Computed electron affinity and band gap of sheets that contain zirconium

LDA calculations in VASP gave the electron affinity and band gap listed here for 6 sheets that contain zirconium. The structures used here came from an earlier relaxation with r2SCAN+D3(BJ).

<table>
<tr><th>crystal</th><th>form</th><th>electron affinity (eV)</th><th>band gap (eV)</th></tr>
<tr><td>ZrSnS4</td><td>single layer</td><td>6.52</td><td>0.194</td></tr>
<tr><td>ZrHf2TiS8</td><td>3 layers</td><td>5.86</td><td>0.534</td></tr>
<tr><td>ZrHf3Se3S5</td><td>2 layers</td><td>5.52</td><td>0.551</td></tr>
<tr><td>ZrSn2S6</td><td>2 layers</td><td>6.00</td><td>0.764</td></tr>
<tr><td>Zr3Se2S4</td><td>single layer</td><td>5.48</td><td>0.835</td></tr>
<tr><td>Zr2Hf3S10</td><td>single layer</td><td>5.48</td><td>1.073</td></tr>
</table>

On the whole, a larger electron affinity went with a smaller band gap in this table. Against this tendency, ZrSn2S6 had a larger electron affinity than ZrHf2TiS8 (6.00 eV and 5.86 eV) but a larger band gap (0.764 eV and 0.534 eV). A mean electron affinity of 5.62 eV was found for the 3 crystals that contain hafnium, and of 6.00 eV for the others. Although ZrHf3Se3S5 and Zr2Hf3S10 were close in electron affinity (5.52 eV, 5.48 eV), their band gap was not: 0.551 eV for ZrHf3Se3S5, 1.073 eV for Zr2Hf3S10.